Change in volume per atom and distance to the site's neighbours of point defects in crystals that contain cadmium

Using VASP 6.6.1, the change in volume per atom and distance to the site's neighbours were calculated at the r2SCAN level for 10 point defects in crystals that contain cadmium, and the values are summarised in the following table.

```
crystal     crystal structure                      defect  change in volume (%)  mean distance to neighbours (Å)
ZnCd3Se2S2               P3m1   I-doped, cell of 32 atoms                 2.938                            2.980
Al4CdP4Se                 R3m  Sb-doped, cell of 40 atoms                 0.885                            2.692
CdHgTeS                  P3m1  As-doped, cell of 32 atoms                 0.333                            2.564
Cd2TeSe                Pmn2_1                       25% I                 3.476                            3.085
ZnCdO2                    R3m                    14.3% Sn                 0.438                            2.082
CdSiAs2                 I-42d  In-doped, cell of 32 atoms                 0.772                            2.672
CdPb3S4                  Pmmm                    16.7% Sb                -1.368                            2.806
In4CdSb4S                 R3m  Ge-doped, cell of 30 atoms                -1.518                            2.617
Cd2SeS                   P3m1                     16.7% I                 3.393                            3.089
CdS               zinc blende  Be-doped, cell of 32 atoms                -3.481                            2.170
```

A larger distance to the site's neighbours is, on the whole, accompanied by a larger change in volume per atom. This tendency is not without exceptions. Ge-doped In4CdSb4S has a larger distance to the site's neighbours than ZnCdO2 with 14.3% Sn (2.617 Å against 2.082 Å), yet its change in volume per atom is smaller (-1.518 % against 0.438 %). The mean change in volume per atom is 2.673 % for the 4 crystals that contain selenium and -0.804 % for those that do not.